### Maximum atomic spin moments of crystals of three elements

The 12 crystals of three elements in the table come with their maximum atomic spin moments. These are MS2 results from GPAW. The crystal structures were relaxed beforehand with r2SCAN. The mean atomic mass follows directly from each formula.

```
crystal         structure  mean atomic mass (u)  max. spin moment of an atom (μB)
TiNbCo4             F-43m                    63                              1.01
RbNiF3   cubic perovskite                    40                              1.71
MnHO2              P2_1/c                    22                              3.55
RbMnF3   cubic perovskite                    39                              4.45
MnPt2Sn           Heusler                   141                              3.92
TaAlCo6             P-6m2                    70                              1.28
KCoF3              P4/mmm                    31                              2.65
MnAg2Sn           Heusler                    97                              4.00
MnAu2Sn           Heusler                   142                              4.03
MnPd2Sn           Heusler                    97                              3.98
RbFeF3   cubic perovskite                    40                              3.54
BiFeO3                R3c                    63                              4.07
```

Sorting by maximum atomic spin moment does not bring any clear order into the mean atomic mass.